The data cover 8 crystals of space group P4mm. Their elastic constant C44, minimum direct gap and longitudinal speed of sound were computed in Quantum ESPRESSO at the PBEsol level.

```
crystal    C44 (GPa)  minimum direct gap (eV)  longitudinal speed of sound (km/s)
Na2Mg2CS       12.82                    0.876                                 6.0
CsKHCl          3.34                    3.198                                 2.9
CsNbO3         26.72                    2.625                                 4.6
ScAl2InN4     169.23                    0.743                                 8.6
Ba2ZrTiO6      93.33                    2.442                                 6.7
CaNbNO2        38.84                    1.881                                 6.1
ScAl2GaN4     213.97                    0.675                                 9.6
YSc2InN4      126.35                    0.325                                 7.6
```

As a rule, a larger minimum direct gap comes with a lower longitudinal speed of sound. The trend is clear but not strict. Against the trend, the longitudinal speed of sound of Ba2ZrTiO6 is higher than that of Na2Mg2CS, at 6.7 km/s against 6.0 km/s. This holds although the minimum direct gap of Ba2ZrTiO6 is larger, at 2.442 eV against 0.876 eV. The minimum direct gap ranges from 0.325 eV for YSc2InN4 to 3.198 eV for CsKHCl. The mean minimum direct gap is 0.581 eV for the 3 crystals that contain scandium. It is 2.204 eV for the remaining crystals.